## Bulk modulus, Young's modulus and formation energy calculated for crystals that contain gallium

Using UPET, we computed the bulk modulus, Young's modulus and formation energy of 8 crystals that contain gallium at the PET-OMat-S level. The results are listed in the table.

| crystal | bulk modulus (GPa) | Young's modulus (GPa) | formation energy (eV/atom) |
|---|---|---|---|
| Al5GaP2N4 (P31m) | 130 | 191.39 | −0.8148 |
| Zr6GaSn (P-6m2) | 96 | 107.46 | −0.3242 |
| GaMo4Te8 (F-43m) | 61 | 99.54 | −0.2803 |
| La2Ga4FeNi (Amm2) | 74 | 96.73 | −0.5112 |
| LuGa2Pt (P4/mmm) | 100 | 94.65 | −0.6972 |
| Ga3In2As4P (R3m) | 55 | 78.60 | −0.2614 |
| Ga3In3SbAs4P (Pm) | 52 | 73.04 | −0.2256 |
| Ga2In3Sb3As2 (Imm2) | 43 | 59.54 | −0.1559 |

In general, the bulk modulus decreases as the formation energy increases, so that a higher formation energy mostly goes with a lower bulk modulus. For Zr6GaSn and La2Ga4FeNi the trend is reversed: Zr6GaSn has the higher formation energy of the two (−0.3242 eV/atom against −0.5112 eV/atom), while its bulk modulus is higher (96 GPa against 74 GPa). Values of the formation energy span the interval between −0.8148 eV/atom, found for Al5GaP2N4, and −0.1559 eV/atom, found for Ga2In3Sb3As2. Separating the 3 crystals that contain indium from the rest gives mean values of the formation energy of −0.2143 eV/atom and −0.5255 eV/atom, respectively.